### Mean nearest-neighbour distance and surface energy for a set of films with (11-20) faces that contain phosphorus

The table below lists the mean nearest-neighbour distance and surface energy of 10 films with (11-20) faces that contain phosphorus, calculated with PET-OMat-S+D3(BJ) in UPET 0.3.1.

| crystal | crystal structure | film | mean nearest-neighbour distance (Å) | surface energy (J/m²) |
|---|---|---|---|---|
| AlTlAsP(11-20) | P3m1 | 10.3 Å | 2.4552 | 0.5 |
| GaP(11-20) | wurtzite | 5.7 Å | 2.3396 | 1.0 |
| Ga3AsP2(11-20) | P3m1 | 7.8 Å | 2.3631 | 0.9 |
| Al5As2P3(11-20) | R3m | 7.9 Å | 2.3639 | 1.0 |
| Hf2P2S(11-20) | P-3m1 | 7.5 Å | 2.4250 | 1.1 |
| AlIn3P4(11-20) | P3m1 | 10.2 Å | 2.4633 | 0.8 |
| La2ZnP2Te(11-20) | P-6m2 | 4.6 Å | 2.5447 | 0.7 |
| Al2InP3(11-20) | P3m1 | 6.0 Å | 2.3705 | 1.0 |
| AlInAsP(11-20) | R3m | 8.1 Å | 2.4297 | 0.7 |
| In5SbP4(11-20) | R3m | 4.2 Å | 2.5457 | 0.6 |

Surface energy and mean nearest-neighbour distance run roughly against each other: the crystals with a higher surface energy mostly have a smaller mean nearest-neighbour distance. Exceptions exist, such as Hf2P2S(11-20) compared with Ga3AsP2(11-20). The surface energy of Hf2P2S(11-20) (1.1 J/m²) is higher than that of Ga3AsP2(11-20) (0.9 J/m²), but its mean nearest-neighbour distance (2.4250 Å) is larger than 2.3631 Å. The highest surface energy in the table is found for Hf2P2S(11-20) (1.1 J/m²), and the lowest surface energy for AlTlAsP(11-20) (0.5 J/m²).